Calculated values of band gaps for 7 crystals that contain oxygen are collected in the table. The calculations used WC in SIESTA. The crystal structures were relaxed beforehand with another method, PBEsol. Unlike the other columns, the mean atomic mass comes from the formula, not from the calculations.

| crystal | structure | mean atomic mass (u) | band gap (eV) |
|---|---|---|---|
| Sn6O | P-31c | 104.04 | 0.00 |
| Zn2CdO3 | P3m1 | 48.53 | 0.00 |
| RbLaAu4O8 | I-4 | 81.45 | 1.40 |
| ZrSnPb2O6 | P4/mmm | 72.03 | 2.25 |
| Sc2O3 | R3m | 27.58 | 2.91 |
| ZrSiO4 | P4/nbm | 30.55 | 3.35 |
| LiNbO3 | C2/c | 29.57 | 3.57 |

A tendency is clear: where the band gap is larger, the mean atomic mass is mostly lower. Against the trend, the mean atomic mass of RbLaAu4O8 (81.45 u) is higher than that of Zn2CdO3 (48.53 u), even though the band gap of RbLaAu4O8 is larger, 1.40 eV against 0.00 eV.

Compared with measurement, band gaps from WC are usually too small.